### Crystals with the bcc structure: volume per atom and density

For each of 7 crystals with the bcc structure, the volume per atom and density were calculated with RPBE in GPAW and entered in the table below.

| crystal | volume per atom (Å³) | density (g/cm³) |
|---|---|---|
| K | 78.5 | 0.8 |
| Ba | 69.1 | 3.3 |
| Bi | 32.4 | 10.7 |
| In | 28.8 | 6.6 |
| Sn | 28.3 | 7.0 |
| Ta | 18.6 | 16.2 |
| W | 16.4 | 18.7 |

Of the crystals in the table, W has the highest density, at 18.7 g/cm³, and K the lowest, at 0.8 g/cm³. Sorting the table by density shows the volume per atom decreasing for the most part.

Bi and In do not fit the pattern. With 10.7 g/cm³, Bi has a higher density than In with 6.6 g/cm³, yet the volume per atom of Bi (32.4 Å³) is larger than that of In (28.8 Å³). Although Bi has the larger volume per atom, it is the denser of the two because its atoms are heavier on average, at 209 u against 115 u for In.